**Point defects in crystals that contain aluminium, distance to the site's neighbours, change in volume per atom and density of states near the Fermi level**

For 6 point defects in crystals that contain aluminium we now have distance to the site's neighbours, change in volume per atom and density of states near the Fermi level, calculated at the r2SCAN level in VASP 6.6.1. They are all in the table.

```
crystal   crystal structure                      defect  mean distance to neighbours (Å)  change in volume (%)  DOS within 0.4 eV of the Fermi level (states/eV per atom)
AlCo2Si2              P-3m1  Cu-doped, cell of 30 atoms                           2.5087                   1.0                                                       0.26
La3Al11                Immm                    4.55% Zn                           2.9250                  −0.3                                                       0.31
Al                      fcc                    6.25% Ta                           2.8245                   0.3                                                       0.42
V2AlC              P6_3/mmc                    12.5% Zn                           2.8032                   0.0                                                       0.53
ZrAlNi                P-62m                    16.7% Au                           2.6045                   2.9                                                       0.62
Nb3Al                 Pm-3n   W-doped, cell of 32 atoms                           2.9731                  −0.5                                                       1.16
```

In most cases the crystal with the larger distance to the site's neighbours has the smaller change in volume per atom. Al with 6.25% Ta and V2AlC with 12.5% Zn don't fit this. The distance to the site's neighbours of Al with 6.25% Ta is larger (2.8245 Å vs. 2.8032 Å), but its change in volume per atom of 0.3 % is larger than the 0.0 % of V2AlC with 12.5% Zn. Of all crystals in the table, W-doped Nb3Al has the largest distance to the site's neighbours (2.9731 Å) and Cu-doped AlCo2Si2 the smallest distance to the site's neighbours (2.5087 Å).